For 9 point defects in crystals that contain nickel, the change in volume per atom and density of states near the Fermi level listed here come from calculations with PBEsol, carried out in the unnamed plane-wave code.

```
crystal   crystal structure                                             defect  change in volume (%)  DOS within 0.4 eV of the Fermi level (states/eV per atom)
Ni2SiGe              P2_1/m                                             25% Co                 -1.00                                                        0.3
CoNiSi2              Pmn2_1  6.25% Sb, −1.5% biaxial strain in the (100) plane                  2.33                                                        0.3
Co3NiSi8               Cmmm                         Fe-doped, cell of 24 atoms                  0.18                                                        0.3
Al5NiCu                 R3m                         Zn-doped, cell of 28 atoms                 -0.41                                                        0.4
Ni3Sn3Bi                 Cm                                           6.67% Cu                  0.55                                                        0.4
NiCu2Ag              P2_1/m                                           12.5% Li                  0.40                                                        0.6
Ta2Ni                I4/mcm                         Co-doped, cell of 24 atoms                 -0.12                                                        0.9
CoNiCu4                R-3m                         Ga-doped, cell of 24 atoms                  1.49                                                        1.0
MnNi3            Cu3Au type                         Co-doped, cell of 32 atoms                 -0.16                                                        1.2
```

The 3 crystals in the table that contain silicon have a mean density of states near the Fermi level of 0.3 states/eV per atom, compared with 0.8 states/eV per atom for the rest. Knowing the change in volume per atom of a crystal here says little about its density of states near the Fermi level, as the two do not follow each other in any clear way.